Calculations with PBEsol in the unnamed code were carried out for 15 single layers that contain oxygen. The table gives the resulting minimum direct gap and mean nearest-neighbour distance.

| crystal | minimum direct gap (eV) | mean nearest-neighbour distance (Å) |
|---|---|---|
| As2O3 | 4.351 | 1.8015 |
| MgTiO3 | 3.541 | 1.9042 |
| SnO2 | 3.371 | 2.0996 |
| MgSnO2 | 3.124 | 2.0458 |
| GeO | 2.831 | 1.9420 |
| CdSnO2 | 2.582 | 2.1935 |
| SnPbO2 | 2.434 | 2.2094 |
| WMoO6 | 2.172 | 1.7734 |
| W4S3O5 | 1.827 | 2.1130 |
| Mo4S3O5 | 1.748 | 2.1035 |
| CrMoO6 | 1.551 | 1.6954 |
| CdGeSn2O4 | 1.446 | 2.0921 |
| CrWO6 | 1.349 | 1.7089 |
| SrSnO2 | 1.298 | 2.1929 |
| Ta2NiO5 | 0.686 | 1.9117 |

The minimum direct gap ranges from 0.686 eV for Ta2NiO5 to 4.351 eV for As2O3. The minimum direct gap and the mean nearest-neighbour distance do not appear to be related in any clear way here.